Calculated electron affinity, ionisation energy and minimum direct gap of films that contain oxygen

Each row gives one of 14 films that contain oxygen. The columns hold the electron affinity, ionisation energy and minimum direct gap, as calculated with PBEsol in CP2K. HSE06 was used for the preceding structure relaxation.

```
crystal,crystal structure,film,electron affinity (eV),ionisation energy (eV),minimum direct gap (eV)
Mg2V2O7(110),C2/m,10.1 Å,4.67,7.6,3.0
HfO2(100),P2_1/c,5.0 Å,3.86,7.6,3.8
NbGaO4(001),P2/c,12.4 Å,4.25,6.9,2.7
Ca2Ge3O8(110),C2/m,10.3 Å,3.66,6.7,3.1
Sc6TeO12(10-11),R-3,11.8 Å,3.24,6.2,3.0
TeO2(100),P2_12_12_1,4.3 Å,2.48,5.9,3.4
LaTaO4(110),Cmc2_1,7.6 Å,1.92,5.7,3.8
MgGeO3(10-11),R-3,4.1 Å,2.44,5.3,3.1
LaNbO4(110),C2/c,9.8 Å,1.25,5.2,4.1
SrZnO2(010),Pnma,6.6 Å,3.27,5.0,1.8
Ba2Sn3O8(110),C2/m,17.1 Å,3.00,4.9,2.0
Ba3MoO6(010),C2/m,6.0 Å,1.76,4.4,2.7
Ba2Cu2O3(100),C2/m,19.4 Å,1.72,3.4,2.0
Sr3SiO(100),Pnma,10.6 Å,1.43,1.7,0.3
```

The largest electron affinity here is 4.67 eV, for Mg2V2O7(110). The smallest is 1.25 eV, for LaNbO4(110). Crystals with a higher ionisation energy mostly have a larger electron affinity as well. The tendency has exceptions. TeO2(100) has a higher ionisation energy than SrZnO2(010), at 5.9 eV against 5.0 eV. Yet its electron affinity is smaller, at 2.48 eV against 3.27 eV.